We start with a table of 10 crystals of 5 elements. Its columns show the volume per atom and effective hole mass, each calculated with the unnamed plane-wave code at the r2SCAN level.

```
crystal	structure	volume per atom (Å³)	hole mass (mₑ)
AlGa2Cd3Sb3Te3	Cm	31.9	0.12
CdCuAgSiTe4	I-4	29.7	0.21
Ag3Te2C3SN3	Cm	27.0	0.53
AlGa4Sb3AsP	P1	25.7	0.13
AlGaCu2Te2Se2	C2	24.5	0.27
ZnCuAgSiS4	I-4	19.3	0.59
Ba2Sr3Ta2Nb2O15	P3m1	13.8	1.49
BaTaAlPbO6	F-43m	12.4	0.87
Y2ScGa2InN6	Cm	12.3	0.62
LaAlSnPbO6	F-43m	12.1	1.16
```

Broadly speaking, where the volume per atom is larger, the effective hole mass is smaller. Compared with Y2ScGa2InN6, Ba2Sr3Ta2Nb2O15 has the larger volume per atom (13.8 Å³ against 12.3 Å³), yet its effective hole mass of 1.49 mₑ is larger than the 0.62 mₑ of Y2ScGa2InN6.